## Effective electron mass, Young's modulus, mean nearest-neighbour distance and bulk modulus computed for crystals that contain cadmium

11 crystals that contain cadmium were calculated with PBEsol in VASP 6.6.1. The table gives their effective electron mass, Young's modulus, mean nearest-neighbour distance and bulk modulus.

```
crystal	structure	electron mass (mₑ)	Young's modulus (GPa)	mean nearest-neighbour distance (Å)	bulk modulus (GPa)
La2CdSiO6	R-3	0.645	120.8	1.965	160.9
MgZn4CdO6	P3	0.158	98.2	1.983	132.6
CdTeO4	Pmn2_1	0.246	49.6	1.904	46.2
Na4MgCdCl8	P2/m	0.466	32.7	2.617	28.4
ZnCdSe4	P2_1/c	0.275	64.4	2.483	63.7
Zn2CdS3	P3m1	0.151	70.6	2.348	70.9
MgZn4CdO6	P2/m	0.184	169.5	2.137	173.1
Zn3CdSe2S2	R3m	0.113	68.5	2.382	66.9
Cd6Te5S	P31m	0.064	38.1	2.692	44.0
CaCd2P2	P-3m1	0.113	95.0	2.672	63.7
BeCd2SeS2	P3m1	0.139	48.0	2.333	61.5
```

The bulk modulus ranges from 28.4 GPa for Na4MgCdCl8 to 173.1 GPa for MgZn4CdO6 (P2/m). A higher bulk modulus tends to go with a higher Young's modulus in this set. Zn3CdSe2S2 and CaCd2P2 go against this: Zn3CdSe2S2 has the higher bulk modulus (66.9 GPa against 63.7 GPa), yet its Young's modulus is lower, 68.5 GPa against 95.0 GPa. 4 entries contain oxygen. Their bulk modulus averages 128.2 GPa, compared with 57.0 GPa for the others.